**Volume per atom and Fermi velocity for a set of crystals with the Heusler structure that contain germanium**

The table below lists the calculated volume per atom and Fermi velocity of 8 crystals with the Heusler structure that contain germanium. All values were obtained with PBE in Quantum ESPRESSO 7.5.

```
crystal  volume per atom (Å³)  mean Fermi velocity (×10⁵ m/s)
LiAg2Ge                  16.6                           9.864
AuPd2Ge                  16.2                           5.793
LiPd2Ge                  14.0                           7.002
Co2PtGe                  13.0                           2.537
Co2PdGe                  12.8                           2.770
MnNi2Ge                  12.2                           4.111
MnCo2Ge                  11.8                           5.071
Co2NiGe                  11.4                           2.439
```

The largest volume per atom in the table belongs to LiAg2Ge, at 16.6 Å³, and the smallest to Co2NiGe, at 11.4 Å³. There is a general tendency for the volume per atom to be larger in crystals whose Fermi velocity is higher.

An exception is found in MnCo2Ge and Co2PtGe. The Fermi velocity is 5.071 ×10⁵ m/s for MnCo2Ge and 2.537 ×10⁵ m/s for Co2PtGe, so MnCo2Ge has the higher Fermi velocity, while its volume per atom, 11.8 Å³, is smaller than that of Co2PtGe, 13.0 Å³. Averaged over the 4 crystals that contain cobalt, the volume per atom is 12.2 Å³. For the remaining crystals the average is 14.8 Å³.